Calculated band gaps of crystals of space group R-3c

For 13 crystals of space group R-3c, the band gaps were calculated with HSE06 using the unnamed plane-wave code. The results are given below. Prior to these calculations, the structures were relaxed with PBEsol. No calculation is involved in the mean atomic mass, which is determined by the formula.

```json
[
  {"crystal": "Gd2O3", "mean atomic mass (u)": 72.5, "band gap (eV)": 5.372},
  {"crystal": "TiBiO3", "mean atomic mass (u)": 61.0, "band gap (eV)": 0.000},
  {"crystal": "LiWO3", "mean atomic mass (u)": 47.8, "band gap (eV)": 0.000},
  {"crystal": "Y2O3", "mean atomic mass (u)": 45.2, "band gap (eV)": 6.079},
  {"crystal": "Sr3LiSbO6", "mean atomic mass (u)": 44.3, "band gap (eV)": 5.057},
  {"crystal": "Ga2O3", "mean atomic mass (u)": 37.5, "band gap (eV)": 4.535},
  {"crystal": "YScO3", "mean atomic mass (u)": 36.4, "band gap (eV)": 4.974},
  {"crystal": "Mn2O3", "mean atomic mass (u)": 31.6, "band gap (eV)": 0.000},
  {"crystal": "Cr2O3", "mean atomic mass (u)": 30.4, "band gap (eV)": 4.497},
  {"crystal": "V2O3", "mean atomic mass (u)": 30.0, "band gap (eV)": 0.000},
  {"crystal": "LiNbO3", "mean atomic mass (u)": 29.6, "band gap (eV)": 3.961},
  {"crystal": "Ti2O3", "mean atomic mass (u)": 28.7, "band gap (eV)": 0.000},
  {"crystal": "Sc2O3", "mean atomic mass (u)": 27.6, "band gap (eV)": 6.076}
]
```

The mean atomic mass of V2O3 (30.0 u) is close to that of LiNbO3 (29.6 u), whereas the band gap differs markedly, at 0.000 eV and 3.961 eV. Within this set, the band gap does not follow the mean atomic mass in any clear way.